# Computed density and mean nearest-neighbour distance for crystals that contain silicon

We calculated the density and mean nearest-neighbour distance of 16 crystals that contain silicon with HSEsol, running the calculations in the unnamed plane-wave code. The table gathers the results. The mean atomic mass in the table is not a result of the calculations. It follows directly from the chemical formula.

| crystal | structure | density (g/cm³) | mean nearest-neighbour distance (Å) | mean atomic mass (u) |
|---|---|---|---|---|
| SiC | P3m1 | 3.271 | 1.88 | 20 |
| Sc2AlSi2 | Immm | 3.363 | 2.55 | 35 |
| TiSi2 | Cmcm | 4.199 | 2.47 | 35 |
| BaSi2 | CdI2 type | 4.333 | 2.71 | 64 |
| Ti3SiC2 | P6_3/mmc | 4.670 | 2.18 | 33 |
| VSi2 | Cmcm | 4.731 | 2.43 | 36 |
| ZrSiO4 | I4_1/amd | 4.744 | 1.70 | 31 |
| Ti6Si2Ge | P-62m | 5.010 | 2.57 | 46 |
| NbSi2 | Cmcm | 5.663 | 2.50 | 50 |
| Ti2MoSi4Ge2 | C222 | 5.971 | 2.53 | 50 |
| CoSi | CsCl type | 7.045 | 2.37 | 44 |
| NiRuSi2 | P4mm | 7.546 | 2.31 | 54 |
| Lu2AlSi2 | Immm | 7.706 | 2.61 | 87 |
| Mo6Si2Ge | P-62m | 9.058 | 2.53 | 78 |
| NiIrSi2 | Pmm2 | 10.491 | 2.34 | 77 |
| WSiGe | I4mm | 11.335 | 2.60 | 95 |

- A crystal with a higher mean atomic mass will, more often than not, also have a higher density.
- Not every pair follows this rule. BaSi2 has a higher mean atomic mass than CoSi (64 u against 44 u), yet its density is lower: 4.333 g/cm³ against 7.045 g/cm³.
- The atoms of BaSi2 take up more room than those of CoSi, at 24.715 Å³ against 10.255 Å³. That is why BaSi2 is less dense, even though its atoms are heavier.
- Scanning the density column, you will find the largest value for WSiGe, at 11.335 g/cm³, and the smallest for SiC, at 3.271 g/cm³.